The mean nearest-neighbour distance and surface energy of films with (11-20) faces from calculation

The mean nearest-neighbour distance and surface energy reported here for 14 films with (11-20) faces are calculated values. I obtained them with PET-OMat-S, as implemented in UPET 0.3.1, and list them in the table.

\begin{tabular}{lrrrr}
\hline
crystal & crystal structure & film & mean nearest-neighbour distance (Å) & surface energy (J/m²) \\
\hline
MgZnO2(11-20) & P3m1 & 9.8 Å & 1.951 & 1.126 \\
InCuO2(11-20) & P3m1 & 6.9 Å & 1.977 & 0.502 \\
WMoN2(11-20) & P6\_3/mmc & 7.2 Å & 2.107 & 2.244 \\
KAgMo2C2(11-20) & P-6m2 & 4.7 Å & 2.242 & 1.002 \\
BaCaF4(11-20) & R-3m & 8.3 Å & 2.377 & 0.324 \\
Ga2AsP(11-20) & R3m & 5.9 Å & 2.393 & 0.658 \\
GaInP2(11-20) & R-3m & 7.6 Å & 2.451 & 0.388 \\
CoPd(11-20) & WC type & 6.6 Å & 2.475 & 1.698 \\
Ta2AsP(11-20) & P-6m2 & 10.0 Å & 2.527 & 2.037 \\
AlCu(11-20) & R-3m & 9.6 Å & 2.563 & 1.243 \\
In3AsP2(11-20) & P3m1 & 8.4 Å & 2.575 & 0.512 \\
Mg2PtSn(11-20) & P6\_3/mmc & 11.5 Å & 2.705 & 0.754 \\
AlAg(11-20) & R-3m & 8.9 Å & 2.750 & 0.831 \\
SnPbTeS(11-20) & R3m & 4.4 Å & 2.763 & 0.128 \\
\hline
\end{tabular}

The calculated surface energy is lowest for SnPbTeS(11-20), with 0.128 J/m², and highest for WMoN2(11-20), with 2.244 J/m². In this table I find no clear relation between the surface energy and the mean nearest-neighbour distance.